Using UPET with PET-MAD-S 1.6+D3(BJ), the lattice parameter a, lattice thermal conductivity at 300 K and minimum optical phonon frequency of 6 crystals with the wurtzite structure were calculated, and they are listed in the following table.

| crystal | a (Å) | lattice thermal conductivity at 300 K (W/(m K)) | min. optical phonon at Γ (cm⁻¹) |
|---|---|---|---|
| SiC | 3.068 | 498.08 | 261 |
| GaP | 3.820 | 107.88 | 81 |
| AlP | 3.851 | 121.22 | 112 |
| InP | 4.143 | 65.93 | 53 |
| ZnTe | 4.280 | 27.88 | 45 |
| MgTe | 4.542 | 12.71 | 40 |

The largest lattice parameter a belongs to MgTe, at 4.542 Å, while SiC has the smallest, at 3.068 Å. As a tendency, the lattice parameter a decreases as the minimum optical phonon frequency increases, so crystals with a higher minimum optical phonon frequency mostly show a smaller lattice parameter a. Compared with GaP, AlP has a higher minimum optical phonon frequency (112 cm⁻¹ against 81 cm⁻¹) but a larger lattice parameter a (3.851 Å against 3.820 Å), which runs against the trend. The series AlP 3.851 Å, GaP 3.820 Å, InP 4.143 Å differs in only one element, taken further down the same group each time, but the lattice parameter a does not follow a single direction.